The table lists the volume per atom, density of states near the Fermi level and product of resistivity and mean free path of 9 crystals of two elements, calculated with PBE in VASP. PBE usually gives volumes slightly larger than measured, and so densities slightly too low.

| crystal | structure | volume per atom (Å³) | DOS within 0.2 eV of the Fermi level (states/eV per atom) | resistivity × mean free path (×10⁻¹⁶ Ω m²) |
|---|---|---|---|---|
| CoRh | P4/mmm | 12.7 | 1.3 | 3.93 |
| Nb3W | Fm-3m | 17.5 | 1.1 | 4.93 |
| Ni2Pt | Immm | 12.6 | 1.5 | 5.37 |
| NbW | Cmme | 17.0 | 0.6 | 7.65 |
| FeNi | P3m1 | 11.3 | 0.9 | 7.66 |
| W4Mo | I4/mmm | 16.1 | 0.5 | 8.18 |
| Al3Ni | Imm2 | 14.7 | 0.4 | 9.49 |
| ZrHg3 | Cu3Au type | 22.1 | 0.9 | 11.26 |
| LiAl | Fd-3m | 16.0 | 0.2 | 32.27 |

Of all entries, LiAl shows the largest product of resistivity and mean free path (32.27 ×10⁻¹⁶ Ω m²) and CoRh the smallest product of resistivity and mean free path (3.93 ×10⁻¹⁶ Ω m²). A larger product of resistivity and mean free path mostly goes with a lower density of states near the Fermi level in this table. ZrHg3 runs against this: its product of resistivity and mean free path is larger than that of W4Mo (11.26 ×10⁻¹⁶ Ω m² against 8.18 ×10⁻¹⁶ Ω m²), yet its density of states near the Fermi level is higher (0.9 states/eV per atom against 0.5 states/eV per atom).